Calculated density and volume per atom of crystals of space group P-3m1 that contain tellurium

This table brings together the density and volume per atom of 8 crystals of space group P-3m1 that contain tellurium. The numbers come from calculations with PBE+D3(BJ) in the unnamed code. Mean atomic masses are included for reference. They come from the formulas, not from the calculations.

| crystal | mean atomic mass (u) | density (g/cm³) | volume per atom (Å³) |
|---|---|---|---|
| Te | 128 | 5.3 | 40.3 |
| Al2Te2O | 65 | 5.5 | 19.8 |
| Ti2PTe2 | 76 | 6.0 | 21.0 |
| Ge2Sb2Te5 | 114 | 6.3 | 30.1 |
| GeSb4Te7 | 121 | 6.6 | 30.6 |
| BiTe | 168 | 8.3 | 33.8 |
| Tl2Te2O | 136 | 9.1 | 24.8 |
| PtTe2 | 150 | 10.3 | 24.2 |

The highest density belongs to PtTe2 and the lowest density to Te, with 10.3 g/cm³ and 5.3 g/cm³ respectively. Crystals with a higher mean atomic mass mostly have a higher density as well, though the trend is not strict.

Compare Te with Ti2PTe2: the mean atomic mass is higher for Te (128 u against 76 u), while the density is lower (5.3 g/cm³ against 6.0 g/cm³). Te falls behind Ti2PTe2 in density because its atoms take up more space, 40.3 Å³ per atom compared with 21.0 Å³. That more than makes up for their greater mass.